## Calculated change in volume per atom and distance to the site's neighbours for point defects in crystals that contain arsenic

Calculated change in volume per atom and distance to the site's neighbours for 8 point defects in crystals that contain arsenic are tabulated here. Method: PET-MAD-S 1.6+D3(BJ), program: UPET.

| crystal | crystal structure | defect | change in volume (%) | mean distance to neighbours (Å) |
|---|---|---|---|---|
| In6As5P | C222 | Sn-doped, cell of 24 atoms | 1.927 | 2.73 |
| Ga3AlAs4 | P-4m2 | 8.33% Sn, +1% biaxial strain in the (001) plane | 1.097 | 2.60 |
| In4As3P | P-4m2 | Ga-doped, cell of 32 atoms | -1.389 | 2.44 |
| Ga5InAs3P3 | Cm | 11.1% S | 0.323 | 2.49 |
| In6As5N | P31m | Ga-doped, cell of 36 atoms | -1.347 | 1.97 |
| Mg2AsBr | R3m | 14.3% S | -1.730 | 2.47 |
| GaInAs2 | R3m | Si-doped, +0.8% biaxial strain in the (0001) plane, cell of 28 atoms | -0.130 | 2.46 |
| Ga4AsP3 | Amm2 | Zn-doped, cell of 32 atoms | -0.176 | 2.35 |

Sn-doped In6As5P has the largest distance to the site's neighbours (2.73 Å), Ga-doped In6As5N the smallest (1.97 Å). The change in volume per atom and the distance to the site's neighbours tend to rise together, with some exceptions. Not every pair follows this. For Zn-doped Ga4AsP3 the change in volume per atom is -0.176 %, for Mg2AsBr with 14.3% S it is -1.730 %, yet the distance to the site's neighbours of Zn-doped Ga4AsP3, at 2.35 Å, is smaller than the 2.47 Å of Mg2AsBr with 14.3% S.